### Sulfur vacancies: gap between filled and empty levels, outward shift of the neighbours and maximum shift of a host atom

The 11 sulfur vacancies in the table below were treated with PBE in VASP, and their calculated gap between filled and empty levels, outward shift of the neighbours and maximum shift of a host atom are listed.

| crystal | crystal structure | defect | gap between filled and empty levels (eV) | mean outward shift of neighbours (Å) | max. shift of a host atom (Å) |
|---|---|---|---|---|---|
| Cd5HgSe4S2 | P3m1 | S vacancy (next to 1 Cd and 3 Hg), cell of 35 atoms | 0.87 | -0.01 | 1.5 |
| Cd6Te2SeS3 | P3m1 | S vacancy (site 1 of 3), cell of 35 atoms | 0.32 | 0.06 | 0.9 |
| Cd4TeSe2S | P3m1 | S vacancy, cell of 31 atoms | 0.42 | -0.07 | 0.8 |
| ZnS | P6_3mc | S vacancy (site 1 of 3), cell of 35 atoms | 1.84 | -0.16 | 0.8 |
| Si2TeS3 | C2 | S vacancy (site 1 of 2), cell of 35 atoms | 1.94 | -0.37 | 0.6 |
| Zn5CdSeS5 | P3m1 | S vacancy (site 5 of 5), cell of 35 atoms | 1.76 | -0.28 | 0.5 |
| Al4InCuS8 | R3m | S vacancy (next to 4 Al), cell of 27 atoms | 0.28 | 0.01 | 0.3 |
| Mg2SeS | R3m | S vacancy (site 1 of 2), cell of 31 atoms | 1.47 | -0.14 | 0.3 |
| NbReWS6 | – | S vacancy (next to 2 Nb and 1 W), sheet, cell of 26 atoms | 1.04 | -0.02 | 0.1 |
| La2SO2 | P-3m1 | S vacancy, cell of 29 atoms | 0.32 | 0.00 | 0.0 |
| Mg3CdS4 | Pm-3m | S vacancy (next to 6 Mg), cell of 31 atoms | 0.00 | 0.00 | 0.0 |

- The gap between filled and empty levels broadly decreases as the outward shift of the neighbours increases across the table.
- This tendency is not without exceptions. The S vacancy in Cd6Te2SeS3 has a larger outward shift of the neighbours than the S vacancy in Mg3CdS4 (0.06 Å against 0.00 Å), yet its gap between filled and empty levels is larger (0.32 eV against 0.00 eV).
- At 1.94 eV, the gap between filled and empty levels of the S vacancy in Si2TeS3 is the largest in the set. The smallest value, 0.00 eV, belongs to the S vacancy in Mg3CdS4.